**Results for crystals of the CsCl type: volume per atom and shortest interatomic distance**

This table covers 15 crystals of the CsCl type. For each it gives volume per atom and shortest interatomic distance, as calculated with PBE using the unnamed code.

```json
[
  {"crystal": "NiO", "volume per atom (Å³)": 8.9, "shortest distance (Å)": 2.262},
  {"crystal": "GaN", "volume per atom (Å³)": 10.3, "shortest distance (Å)": 2.375},
  {"crystal": "FeCo", "volume per atom (Å³)": 11.5, "shortest distance (Å)": 2.464},
  {"crystal": "AlCo", "volume per atom (Å³)": 11.6, "shortest distance (Å)": 2.470},
  {"crystal": "ZnCu", "volume per atom (Å³)": 13.0, "shortest distance (Å)": 2.567},
  {"crystal": "TiCo", "volume per atom (Å³)": 13.3, "shortest distance (Å)": 2.586},
  {"crystal": "MoP", "volume per atom (Å³)": 13.6, "shortest distance (Å)": 2.601},
  {"crystal": "VAs", "volume per atom (Å³)": 14.5, "shortest distance (Å)": 2.658},
  {"crystal": "ZnAu", "volume per atom (Å³)": 16.2, "shortest distance (Å)": 2.760},
  {"crystal": "TiAs", "volume per atom (Å³)": 16.3, "shortest distance (Å)": 2.768},
  {"crystal": "SiGe", "volume per atom (Å³)": 17.1, "shortest distance (Å)": 2.816},
  {"crystal": "InPd", "volume per atom (Å³)": 18.1, "shortest distance (Å)": 2.863},
  {"crystal": "CsCl", "volume per atom (Å³)": 37.2, "shortest distance (Å)": 3.642},
  {"crystal": "CsBr", "volume per atom (Å³)": 42.3, "shortest distance (Å)": 3.801},
  {"crystal": "CsI", "volume per atom (Å³)": 50.8, "shortest distance (Å)": 4.042}
]
```

Ranking the crystals by volume per atom gives the same list as ranking them by shortest interatomic distance. The series CsCl 3.642 Å, CsBr 3.801 Å, CsI 4.042 Å changes one element down a group. The shortest interatomic distance increases with every step.